## Density, formation energy and mean nearest-neighbour distance of crystals of space group C2/m that contain arsenic

What follows are the calculated density, formation energy and mean nearest-neighbour distance of 8 crystals of space group C2/m that contain arsenic. The method was PET-OMat-S, and the program was UPET.

```
crystal,density (g/cm³),formation energy (eV/atom),mean nearest-neighbour distance (Å)
Ba3Zn2As4,5.4,-0.849,2.8270
BaPd2As2,7.6,-0.740,2.7182
BaNi2As2,6.6,-0.644,2.5602
Mg6SbAsP2,2.8,-0.419,2.6232
Ni2AsP,6.9,-0.357,2.3211
MoAs2,7.9,-0.242,2.5636
Ta2Nb3As5,8.9,-0.208,2.6110
WAs2,10.6,-0.060,2.5693
```

The formation energy is highest for WAs2 (-0.060 eV/atom) and lowest for Ba3Zn2As4 (-0.849 eV/atom). There is a clear tendency here. The formation energy is usually higher when the density is higher. BaPd2As2 and Mg6SbAsP2 break the pattern. The density of BaPd2As2, 7.6 g/cm³, is higher than the 2.8 g/cm³ of Mg6SbAsP2. Even so, its formation energy is lower: -0.740 eV/atom against -0.419 eV/atom. Among the crystals, 3 contain barium. Their mean formation energy is -0.744 eV/atom, compared with -0.257 eV/atom for the others.